The table below lists the band gap and lattice parameter a of 7 crystals of space group Im-3m that contain oxygen, calculated with PBE in Quantum ESPRESSO.

| crystal | band gap (eV) | a (Å) |
|---|---|---|
| BaCa3Ti4O12 | 1.8 | 7.84 |
| La3YAl4O12 | 3.3 | 7.58 |
| Sr4Zr3TiO12 | 2.7 | 8.23 |
| Re3MoO12 | 0.0 | 7.58 |
| Ba3CaTi4O12 | 1.8 | 7.99 |
| LaY3Al4O12 | 3.0 | 7.49 |
| Sr4ZrTi3O12 | 2.1 | 8.00 |

At 3.3 eV, the band gap of La3YAl4O12 is the largest listed here. The smallest value, 0.0 eV, is that of Re3MoO12. The band gap does not follow the lattice parameter a in any clear way here.